The table below lists the maximum atomic spin moment and shear modulus of 7 crystals of the Cu3Au type that contain palladium, all calculated with PBE in VASP.

| crystal | max. spin moment of an atom (μB) | shear modulus (GPa) |
|---|---|---|
| NiPd3 | 0.8 | 56.5 |
| MnPd3 | 3.9 | 58.6 |
| CoPd3 | 2.1 | 65.3 |
| FePd3 | 3.3 | 67.5 |
| Ni3Pd | 0.7 | 82.3 |
| VPd3 | 1.4 | 83.2 |
| Co3Pd | 1.8 | 94.7 |

Co3Pd has the highest shear modulus in the table, at 94.7 GPa, and NiPd3 has the lowest shear modulus, at 56.5 GPa. In this table the maximum atomic spin moment and the shear modulus show no clear relation to each other.